Films with (0001) faces: band gap and mean nearest-neighbour distance

The band gap and mean nearest-neighbour distance shown below were computed for 10 films with (0001) faces using r2SCAN+rVV10 in the unnamed code.

```
crystal         crystal structure    film  band gap (eV)  mean nearest-neighbour distance (Å)
MgNiO3(0001)                  R-3   9.0 Å            1.7                                 1.87
LiNbO3(0001)                  R-3   4.7 Å            4.5                                 1.89
MgTiO3(0001)                  R-3   4.6 Å            3.9                                 1.90
ScInO3(0001)                  R-3  14.2 Å            3.5                                 2.06
Y2O3(0001)                   R-3c   5.1 Å            2.6                                 2.10
Co3Si(0001)              P6_3/mmc   5.9 Å            0.0                                 2.38
Al4CoIr2(0001)               R-3m   6.6 Å            0.0                                 2.47
HfNi3(0001)                  R-3m  12.7 Å            0.0                                 2.52
ZrFe6Ge4(0001)               R-3m  13.1 Å            0.0                                 2.54
Cu3Ge(0001)              P6_3/mmc  12.5 Å            0.0                                 2.55
```

The crystals MgNiO3(0001) and LiNbO3(0001) have nearly the same mean nearest-neighbour distance, 1.87 Å and 1.89 Å, yet their band gaps differ clearly, at 1.7 eV and 4.5 eV. A larger mean nearest-neighbour distance generally goes along with a smaller band gap in this set. An example of an exception is provided by MgTiO3(0001) and MgNiO3(0001). The mean nearest-neighbour distance is larger for MgTiO3(0001) (1.90 Å) than for MgNiO3(0001) (1.87 Å), but the band gap is larger for MgTiO3(0001), at 3.9 eV against 1.7 eV. The mean band gap is 3.2 eV among the 5 crystals that contain oxygen and 0.0 eV among the remaining ones.